Using PBE+D4 in CP2K, we calculated the band gap, density and lattice parameter a of 14 crystals of space group Pmm2 that contain arsenic, and the results are listed below. The mean atomic mass is not a calculated result. It follows directly from the formula.

| crystal | band gap (eV) | density (g/cm³) | mean atomic mass (u) | a (Å) |
|---|---|---|---|---|
| Al2Ga2AsP3 | 1.4 | 3.593 | 45.16 | 3.894 |
| Al6Sb3AsP2 | 0.9 | 3.693 | 55.34 | 4.137 |
| Al2GaInAsP3 | 1.4 | 3.807 | 50.79 | 3.967 |
| AlB3As4 | 0.2 | 3.883 | 44.89 | 3.520 |
| CaCdAsI | 1.1 | 3.894 | 88.58 | 4.626 |
| Al2In2AsP3 | 1.3 | 3.993 | 56.43 | 4.037 |
| AlInSbAs | 0.2 | 4.889 | 84.62 | 4.304 |
| Ga6Sb3AsP2 | 0.1 | 5.146 | 76.71 | 4.125 |
| Al2In2SbAs2N | 0.0 | 5.156 | 71.15 | 3.916 |
| In4SbAsP2 | 0.0 | 5.176 | 89.74 | 4.336 |
| Ga3InAs4 | 0.0 | 5.325 | 77.96 | 4.089 |
| In6Sb3AsP2 | 0.0 | 5.345 | 99.26 | 4.441 |
| GaInSbAs | 0.0 | 5.484 | 95.31 | 4.308 |
| InBSbAs | 0.0 | 5.816 | 80.58 | 3.348 |

The table spans lattice parameter a values from 3.348 Å for InBSbAs up to 4.626 Å for CaCdAsI. A larger lattice parameter a mostly comes with a higher mean atomic mass in this table, though not in every case. Exceptions exist. For Al6Sb3AsP2, the lattice parameter a is 4.137 Å and the mean atomic mass 55.34 u, for InBSbAs they are 3.348 Å and 80.58 u, so the lattice parameter a of Al6Sb3AsP2 is larger while its mean atomic mass is lower. Despite nearly matching lattice parameter a (3.894 Å for Al2Ga2AsP3, 3.916 Å for Al2In2SbAs2N), the two differ clearly in mean atomic mass, with 45.16 u and 71.15 u. With one element replaced by its heavier group neighbour at each step, the lattice parameter a follows no single trend: Al6Sb3AsP2 4.137 Å, Ga6Sb3AsP2 4.125 Å, In6Sb3AsP2 4.441 Å.